### Calculated minimum direct gap, ionisation energy and electron affinity of sheets that contain chlorine

For 11 sheets that contain chlorine, the minimum direct gap, ionisation energy and electron affinity were calculated with PBE0@PBE in GPAW 26.7.0 and are given in the table. The geometries come from a prior relaxation with PBE+D3(BJ).

```
crystal             form  minimum direct gap (eV)  ionisation energy (eV)  electron affinity (eV)
MgCl2           2 layers                     8.07                     9.6                     1.5
AlCl3           5 layers                     7.48                     9.2                     1.7
MgZnCl4         2 layers                     6.88                     9.4                     2.6
MgCdCl4         2 layers                     6.33                     9.3                     3.0
ZnCdCl4     single layer                     6.22                     9.2                     3.0
AlGaCl6     single layer                     6.15                     9.3                     3.2
CdCl2           5 layers                     5.65                     9.3                     3.7
LiBiBr2Cl2  single layer                     4.82                     7.7                     3.1
LiBiCl4         2 layers                     4.78                     8.5                     4.0
GaTeCl          2 layers                     3.76                     7.3                     3.7
NbS2Cl2     single layer                     3.28                     6.4                     3.1
```

Minimum direct gap ranges from 3.28 eV for NbS2Cl2 to 8.07 eV for MgCl2. Crystals with a larger minimum direct gap mostly have a smaller electron affinity. An exception: CdCl2, with minimum direct gap 5.65 eV, has an electron affinity of 3.7 eV, while NbS2Cl2, with minimum direct gap 3.28 eV, has 3.1 eV. So CdCl2 has the larger minimum direct gap, but its electron affinity is larger. The mean minimum direct gap is 7.09 eV among the 3 crystals that contain magnesium and 5.27 eV among the rest.